Calculated maximum atomic spin moment and gap between filled and empty levels of point defects in crystals that contain oxygen

Using VASP with r2SCAN+rVV10, the maximum atomic spin moment and gap between filled and empty levels were computed for 8 point defects in crystals that contain oxygen. The table below summarises the results. The structures used here had previously been relaxed with HSE06.

```
crystal,crystal structure,defect,max. spin moment of an atom (μB),gap between filled and empty levels (eV)
AlCuO2,P6_3/mmc,"Se-doped, cell of 32 atoms",0.4,0.31
HfO2,P4_2/nmc,25% Co,3.2,0.43
KPH2O4,Fdd2,"Ge-doped, cell of 32 atoms",0.4,0.81
BaMoO4,I4_1/a,"Ti-doped, cell of 24 atoms",0.7,0.92
MgO,rock salt,6.25% Nb,2.1,1.21
MgO2,Pa-3,"Bi-doped, cell of 48 atoms",0.4,1.71
SiO2,P6_322,"H-doped, cell of 36 atoms",0.2,1.71
SnO2,Pbcn,25% Mn,2.8,1.86
```

The maximum atomic spin moment and the gap between filled and empty levels did not appear to be related in any clear way for these crystals. No crystal in the table exceeded HfO2 with 25% Co in maximum atomic spin moment (3.2 μB), and none fell below H-doped SiO2 (0.2 μB).